**Density, mean nearest-neighbour distance and formation energy in crystals that contain molybdenum**

Calculations with r2SCAN+D3(BJ) in GPAW 26.7.0 gave the density, mean nearest-neighbour distance and formation energy of 18 crystals that contain molybdenum. The table shows the results. Unlike the other columns, the mean atomic mass is not computed. It is fixed by the formula.

| crystal | structure | density (g/cm³) | mean nearest-neighbour distance (Å) | mean atomic mass (u) | formation energy (eV/atom) |
|---|---|---|---|---|---|
| Nb3MoSeS7 | P3m1 | 4.85 | 2.463 | 56.5 | -1.193 |
| WMo3Se2S6 | Cm | 6.14 | 2.420 | 68.5 | -0.976 |
| NbW2MoS8 | Pmm2 | 6.19 | 2.411 | 67.8 | -1.089 |
| ReMoS4 | P2_1/m | 6.29 | 2.378 | 68.4 | -0.777 |
| TiMoTe2Se2 | P3m1 | 6.52 | 2.610 | 92.8 | -0.721 |
| NbMoSe4 | P-3m1 | 6.59 | 2.560 | 84.1 | -0.861 |
| Ta2WMoS8 | Pmm2 | 6.65 | 2.421 | 74.8 | -1.149 |
| Mo2TeSe2S | Pm | 6.74 | 2.517 | 84.9 | -0.706 |
| W2Mo2Se3S5 | Cm | 7.03 | 2.429 | 79.7 | -0.908 |
| W3MoSeS7 | P3m1 | 7.22 | 2.414 | 79.2 | -0.983 |
| WMoP2I2 | Pmc2_1 | 7.29 | 2.527 | 99.3 | -0.028 |
| ReMoP2I2 | Pmc2_1 | 7.34 | 2.479 | 99.7 | -0.012 |
| ReMoTe2S2 | P-6m2 | 7.76 | 2.548 | 100.2 | -0.345 |
| TaMoSe4 | Cm | 7.79 | 2.548 | 98.8 | -0.842 |
| WMo3Te7S | Pm | 7.84 | 2.675 | 116.4 | -0.305 |
| WMoTe2Se2 | Pmn2_1 | 8.27 | 2.609 | 115.5 | -0.387 |
| ReMoTe2Se2 | P3m1 | 8.44 | 2.581 | 115.9 | -0.245 |
| WMoTe4 | Pmn2_1 | 8.48 | 2.732 | 131.7 | -0.221 |

Crystals with a larger mean nearest-neighbour distance mostly have a higher mean atomic mass as well. NbMoSe4 and ReMoP2I2 break the pattern. The mean nearest-neighbour distance is 2.560 Å for NbMoSe4 and 2.479 Å for ReMoP2I2. The mean atomic mass is 84.1 u for NbMoSe4 and 99.7 u for ReMoP2I2, so that of NbMoSe4 is lower. This is not the only exception. For Nb3MoSeS7 and W3MoSeS7, the mean nearest-neighbour distance is 2.463 Å and 2.414 Å, so Nb3MoSeS7 has the larger mean nearest-neighbour distance. The mean atomic mass is 56.5 u for Nb3MoSeS7 and 79.2 u for W3MoSeS7, so the mean atomic mass of Nb3MoSeS7 is lower. WMoTe4 has the largest mean nearest-neighbour distance in the table, 2.732 Å. ReMoS4 has the smallest, 2.378 Å.